Table of computed mean nearest-neighbour distance and density for crystals that contain nitrogen

We compute the mean nearest-neighbour distance and density of 15 crystals that contain nitrogen with SevenNet-l3i5, using SevenNet 0.13.0, and collect the results in the table below. The mean atomic mass does not come from the calculations but follows directly from the formula.

| crystal | structure | mean nearest-neighbour distance (Å) | mean atomic mass (u) | density (g/cm³) |
|---|---|---|---|---|
| AlIn3B2N6 | Cm | 1.7544 | 40 | 5.798 |
| ScAl3N4 | P-43m | 1.9427 | 23 | 3.269 |
| TaNO | C2/m | 1.9581 | 70 | 8.480 |
| HfSi2CN2 | P3m1 | 1.9875 | 46 | 6.921 |
| ScAl2N3 | P-3m1 | 1.9963 | 23 | 3.480 |
| MnFe3N | P4/mmm | 2.0141 | 47 | 7.516 |
| NbNO | P2_1/c | 2.0316 | 41 | 6.125 |
| ZrTi4V2N7 | R3m | 2.1040 | 34 | 5.889 |
| Ti3CN2 | C2/m | 2.1307 | 31 | 5.172 |
| AlCu2IN2 | I-4m2 | 2.1513 | 51 | 6.212 |
| TaNb2N3 | Immm | 2.1669 | 68 | 10.288 |
| Nb2WCN2 | Amm2 | 2.2058 | 68 | 10.304 |
| YSc3AlInN6 | Pmm2 | 2.2309 | 37 | 5.189 |
| TaNbN2 | P-6m2 | 2.2378 | 75 | 11.383 |
| ZrHfN | Pmn2_1 | 2.2480 | 95 | 9.828 |

The mean atomic mass and the density follow a common trend: where the mean atomic mass is higher, the density is usually higher too. ZrHfN and Nb2WCN2 illustrate a departure: the mean atomic mass is 95 u for ZrHfN and 68 u for Nb2WCN2, but the density of ZrHfN (9.828 g/cm³) is lower than that of Nb2WCN2 (10.304 g/cm³).

Although the atoms of ZrHfN are heavier, ZrHfN is the less dense of the two because they take up more room: its volume per atom is 16.0 Å³, against 11.0 Å³ for Nb2WCN2. Density is the mean atomic mass divided by the volume per atom. With 11.383 g/cm³, TaNbN2 reaches the highest density of the set. ScAl3N4 marks the other end with 3.269 g/cm³.